# Calculated formation energies for crystals that contain tin

Using PBE in SIESTA, the formation energies were calculated for 13 crystals that contain tin, and the results are tabulated below. The mean atomic mass is not a calculated result but follows from the formula.

```
crystal	structure	mean atomic mass (u)	formation energy (eV/atom)
Sr2HfSnO6	I4/m	56.84	-2.856
SiGe2SnO8	Immm	35.00	-1.638
BaLi2SnSe4	P-42_1m	73.23	-0.999
SrTi2SnSe6	P4/mmm	77.59	-0.983
ZrHfSnSe6	P3m1	95.81	-0.778
Ba4CdHgSn2	R-3m	137.47	-0.676
Ca3LaSn2	P-3m1	82.76	-0.641
CaLaSn	P6_3/mmc	99.23	-0.632
La2Sn	P6_3/mmc	132.18	-0.585
SnBi2Te4	Cmme	149.58	-0.121
Ru2Sn3	P-4c2	111.65	-0.109
CuAu2Sn3	R-3c	135.60	-0.060
MgAg4Sn	F-43m	95.75	-0.044
```

MgAg4Sn has the highest formation energy (−0.044 eV/atom), while Sr2HfSnO6 has the lowest formation energy (−2.856 eV/atom). The mean atomic mass and the formation energy broadly move together: crystals with a higher mean atomic mass generally have a higher formation energy. Compare Ba4CdHgSn2 with MgAg4Sn: the mean atomic mass is 137.47 u against 95.75 u, so higher for Ba4CdHgSn2, while the formation energy of Ba4CdHgSn2 is lower, −0.676 eV/atom against −0.044 eV/atom.